### Single layers: mean nearest-neighbour distance and band gap

Here we look at 15 single layers. Their mean nearest-neighbour distance and band gap were calculated with PBEsol in SIESTA and are given in the table.

| crystal | mean nearest-neighbour distance (Å) | band gap (eV) |
|---|---|---|
| Bi2I5Br | 3.0141 | 2.6 |
| MgI2 | 2.9325 | 3.6 |
| ScSbTe2Se | 2.8878 | 0.9 |
| NbTe2 | 2.8027 | 0.0 |
| Mg2Br3Cl | 2.6181 | 5.2 |
| CuTe | 2.6036 | 0.0 |
| TiSe2 | 2.5572 | 0.0 |
| VSnSe4 | 2.5500 | 0.0 |
| GaAuTeSe | 2.5426 | 0.0 |
| TaVAs2Br2 | 2.5386 | 0.0 |
| ZrWSeS3 | 2.4670 | 0.0 |
| Nb2PdSe3S3 | 2.4499 | 0.0 |
| TaMoS4 | 2.4221 | 0.0 |
| FeS | 2.1599 | 0.0 |
| ReW2MoO8 | 2.0272 | 0.0 |

Crystals with a larger band gap mostly have a larger mean nearest-neighbour distance as well. Not every pair fits. Mg2Br3Cl has a band gap of 5.2 eV and Bi2I5Br one of 2.6 eV, so the band gap of Mg2Br3Cl is larger, but the mean nearest-neighbour distance of Mg2Br3Cl is smaller: 2.6181 Å, compared with 3.0141 Å for Bi2I5Br. The largest mean nearest-neighbour distance belongs to Bi2I5Br (3.0141 Å). The smallest mean nearest-neighbour distance belongs to ReW2MoO8 (2.0272 Å).